Crystals of the CsCl type: maximum zone-centre phonon frequency without LO shift, product of resistivity and mean free path, heat capacity at 300 K and lattice parameter a

This table lists maximum zone-centre phonon frequency without LO shift, product of resistivity and mean free path, heat capacity at 300 K and lattice parameter a for 10 crystals of the CsCl type, all calculated with PBEsol in VASP 6.6.1.

```
crystal  max. phonon at Γ, no LO shift (cm⁻¹)  resistivity × mean free path (×10⁻¹⁶ Ω m²)  isobaric heat capacity at 300 K (J/(K·mol of atoms))  a (Å)
BeNi                                      501                                         6.6                                                  19.9  2.584
SrHg                                       91                                        14.6                                                  26.0  3.924
LiAg                                      340                                         9.4                                                  23.7  3.109
TiOs                                      234                                        18.2                                                  23.0  3.061
AlRu                                      323                                         5.5                                                  22.9  2.976
LaZn                                      123                                        10.8                                                  25.5  3.688
ZnAu                                      143                                         8.2                                                  26.1  3.129
BaZn                                      108                                        12.9                                                  25.7  3.989
YHg                                       102                                        12.2                                                  25.7  3.666
HfOs                                      156                                        22.3                                                  24.2  3.219
```

Of all the crystals listed, BeNi comes out with the highest maximum zone-centre phonon frequency without LO shift, 501 cm⁻¹, while SrHg has the lowest, 91 cm⁻¹. Maximum zone-centre phonon frequency without LO shift and lattice parameter a mostly pull in opposite directions in this table. LiAg and TiOs don't follow the trend. The maximum zone-centre phonon frequency without LO shift of LiAg is 340 cm⁻¹, that of TiOs 234 cm⁻¹, yet LiAg has the larger lattice parameter a: 3.109 Å against 3.061 Å.